**Calculated change in volume per atom, density of states near the Fermi level, distance to the site's neighbours and substitution energy of point defects in crystals that contain nitrogen**

Below you will find 8 point defects in crystals that contain nitrogen. Their change in volume per atom, density of states near the Fermi level, distance to the site's neighbours and substitution energy were computed with r2SCAN in the unnamed code.

```
crystal   crystal structure                      defect  change in volume (%)  DOS within 0.4 eV of the Fermi level (states/eV per atom)  mean distance to neighbours (Å)  substitution energy (eV)
Y4HfN5                 I4/m   P-doped, cell of 30 atoms                   3.6                                                        0.1                            2.570                      2.27
Zr2CN                  R-3m  Si-doped, cell of 32 atoms                   3.0                                                        0.3                            2.476                      3.53
NbN                 WC type   Y-doped, cell of 36 atoms                   1.5                                                        0.3                            2.334                      1.35
MoN                P6_3/mmc  Rh-doped, cell of 32 atoms                   0.5                                                        0.4                            2.306                      2.06
Ti2CN                  R-3m   O-doped, cell of 28 atoms                   0.3                                                        0.3                            2.205                     −1.95
TaNbN2                P-6m2   C-doped, cell of 48 atoms                   0.1                                                        0.2                            2.199                      1.15
Ti2N               I4_1/amd   O-doped, cell of 30 atoms                  −0.2                                                        0.5                            2.081                     −1.46
Zr2Ti3N5               R-3m  Ta-doped, cell of 40 atoms                  −0.7                                                        0.4                            2.205                      1.56
```

Si-doped Zr2CN comes out on top in substitution energy, at 3.53 eV, while O-doped Ti2CN sits at the bottom with −1.95 eV. If you compare pairs of crystals, the one with the higher substitution energy mostly also has the larger distance to the site's neighbours. Compare C-doped TaNbN2 with O-doped Ti2CN: C-doped TaNbN2 has a higher substitution energy (1.15 eV versus −1.95 eV), and still its distance to the site's neighbours of 2.199 Å is smaller than the 2.205 Å of O-doped Ti2CN. Crystals that contain titanium (3 of them) have a mean substitution energy of −0.62 eV, whereas the other crystals average 2.07 eV. The defect energies are for neutral defects, with atoms exchanged with the pure elements.